This table holds calculated volume per atom and density for 10 crystals of two elements. The method is PBEsol+D4, the program GPAW. Mean atomic masses are taken from the formulas, not from the calculations.

```
crystal	structure	volume per atom (Å³)	density (g/cm³)	mean atomic mass (u)
TiAl3	Pmm2	15.6	3.43	32.2
Al3Cu	Cu3Au type	14.5	4.15	36.1
AlCu	CsCl type	12.7	5.91	45.3
Fe3Ge	Cu3Au type	11.5	8.69	60.0
ZnNi	CsCl type	11.0	9.34	62.0
Al2Pt	antifluorite	16.9	8.17	83.0
InRh	CsCl type	16.0	11.33	108.9
InPd	CsCl type	16.8	10.93	110.6
PdTe	NiAs type	20.6	9.46	117.0
InTe	rock salt	28.3	7.11	121.2
```

Volume per atom and mean atomic mass tend to rise together, with a larger volume per atom mostly paired with a higher mean atomic mass. Against this tendency, TiAl3 has a larger volume per atom than ZnNi (15.6 Å³ against 11.0 Å³) and yet a lower mean atomic mass (32.2 u against 62.0 u).

One more counterexample is given by Al3Cu and Fe3Ge. The volume per atom of Al3Cu, 14.5 Å³, is larger than the 11.5 Å³ of Fe3Ge, yet the mean atomic mass of Al3Cu, 36.1 u, is lower than the 60.0 u of Fe3Ge. The mean volume per atom is 20.4 Å³ among the 3 crystals that contain indium and 14.7 Å³ among the rest.